# Minimum direct gap, ionisation energy and electron affinity across a set of sheets that contain sulfur

For this report, 17 sheets that contain sulfur were studied. Their minimum direct gap, ionisation energy and electron affinity, as calculated with r2SCAN+rVV10 in VASP, are shown in the table. Before these calculations, the crystal structures were relaxed with PBE+D3(BJ), which is another method.

| crystal | form | minimum direct gap (eV) | ionisation energy (eV) | electron affinity (eV) |
|---|---|---|---|---|
| WS2 | turned 180°, S over S | 2.07 | 5.68 | 3.914 |
| As2S3 | 2 layers | 2.20 | 5.95 | 3.975 |
| Al2SeS | 2 layers | 2.87 | 6.05 | 4.074 |
| MoS2 | parallel, S over S | 1.89 | 5.90 | 4.231 |
| GeS2 | 2 layers | 1.88 | 5.91 | 4.268 |
| TaReS4 | single layer | 1.67 | 5.90 | 4.465 |
| InS | parallel, S over In | 1.85 | 6.37 | 4.547 |
| Sb4Te3S3 | 2 layers | 0.42 | 5.01 | 4.589 |
| PtS2 | 3 layers | 1.24 | 5.64 | 4.949 |
| Hf3TeS5 | single layer | 0.36 | 5.14 | 4.968 |
| ZrHf4S10 | single layer | 1.51 | 6.69 | 5.199 |
| ZrSnSe3S | single layer | 1.30 | 6.32 | 5.253 |
| SiSn3S8 | 2 layers | 1.52 | 6.86 | 5.357 |
| SnS2 | parallel, S over Sn | 1.88 | 7.05 | 5.409 |
| ZrSnSe2S2 | single layer | 1.06 | 6.48 | 6.264 |
| ZrSnS4 | single layer | 1.27 | 6.87 | 6.301 |
| TiSnS4 | 3 layers | 0.91 | 6.67 | 6.495 |

Among these crystals, the electron affinity is largest for TiSnS4 (6.495 eV) and smallest for WS2 (3.914 eV). When the crystals are compared, those with a larger electron affinity usually show a smaller minimum direct gap, though there may be exceptions. SnS2 and Sb4Te3S3 go against this tendency. SnS2 has the larger electron affinity of the two (5.409 eV against 4.589 eV), but its minimum direct gap (1.88 eV) is larger than that of Sb4Te3S3 (0.42 eV). The same kind of deviation appears for ZrSnS4 and Hf3TeS5. The electron affinity of ZrSnS4 is larger (6.301 eV against 4.968 eV), while its minimum direct gap, 1.27 eV, is larger than the value of 0.36 eV for Hf3TeS5. The 6 crystals that contain tin have a mean electron affinity of 5.846 eV, while the others have a mean electron affinity of 4.471 eV. With 4.547 eV and 4.589 eV, InS and Sb4Te3S3 are very close in electron affinity. Their minimum direct gap, however, is 1.85 eV for InS and 0.42 eV for Sb4Te3S3.